Table of gap between filled and empty levels and maximum atomic spin moment for point defects in crystals that contain oxygen

Calculations with DD-r2SCANH in the unnamed plane-wave code provided the gap between filled and empty levels and maximum atomic spin moment of the 11 point defects in crystals that contain oxygen listed here. The geometries were taken from an earlier relaxation with HSE06.

| crystal | crystal structure | defect | gap between filled and empty levels (eV) | max. spin moment of an atom (μB) |
|---|---|---|---|---|
| Cd5S4O | I-4m2 | P-doped, cell of 30 atoms | 1.3 | 0.460 |
| In2O3 | R-3c | P-doped, cell of 30 atoms | 1.5 | 0.550 |
| BaTiO3 | Amm2 | As-doped, cell of 40 atoms | 1.7 | 0.425 |
| NbGaO4 | C2/m | 25% Zn | 2.8 | 0.792 |
| Li2O | antifluorite | Cd-doped, cell of 48 atoms | 2.8 | 0.136 |
| SrTiO3 | I4/mcm | Ir-doped, cell of 40 atoms | 2.9 | 2.245 |
| ZnGeO3 | R3c | P-doped, cell of 40 atoms | 3.0 | 0.415 |
| Ca2Ga2O5 | Ima2 | P-doped, cell of 36 atoms | 3.2 | 0.404 |
| Al2O3 | Pbcn | Ge-doped, cell of 40 atoms | 3.3 | 0.265 |
| HfSiO4 | I4_1/amd | Ir-doped, cell of 48 atoms | 3.4 | 0.613 |
| MgVO3 | Cmcm | S-doped, cell of 40 atoms | 4.9 | 0.970 |

For these crystals, the maximum atomic spin moment and the gap between filled and empty levels appear unrelated. Among these crystals, the gap between filled and empty levels is largest for S-doped MgVO3, at 4.9 eV, and smallest for P-doped Cd5S4O, at 1.3 eV.